Minimum optical phonon frequency, bulk modulus, band gap and elastic constant C11 of crystals of three elements

For 8 crystals of three elements, the minimum optical phonon frequency, bulk modulus, band gap and elastic constant C11 given here were computed with PBEsol, using VASP.

\begin{tabular}{lrrrrr}
\hline
crystal & structure & min. optical phonon at Γ (cm⁻¹) & bulk modulus (GPa) & band gap (eV) & C11 (GPa) \\
\hline
Mg2PCl & R3m & 68 & 33 & 0.17 & 73.9 \\
MgHgSe2 & R3m & 32 & 49 & 0.21 & 75.4 \\
MgSiAs2 & P3m1 & 42 & 54 & 0.00 & 63.8 \\
CdPbP2 & P-4m2 & 47 & 57 & 0.00 & 90.3 \\
CuBSe2 & I-42d & 73 & 101 & 1.36 & 152.1 \\
YScN2 & P-4m2 & 203 & 132 & 1.73 & 197.7 \\
Sc3GaN4 & P-43m & 202 & 153 & 1.95 & 186.2 \\
PdRuSi2 & P4/mmm & 70 & 219 & 0.00 & 322.9 \\
\hline
\end{tabular}

The elastic constant C11 ranges from 63.8 GPa for MgSiAs2 to 322.9 GPa for PdRuSi2. There is a broad tendency for the elastic constant C11 to follow the bulk modulus, so that a higher bulk modulus mostly comes with a higher elastic constant C11. Compare MgSiAs2 with Mg2PCl. The former has the higher bulk modulus, 54 GPa against 33 GPa, but its elastic constant C11 is lower, 63.8 GPa against 73.9 GPa. Taking only the 3 crystals that contain magnesium, the elastic constant C11 averages 71.0 GPa, whereas the others average 189.8 GPa.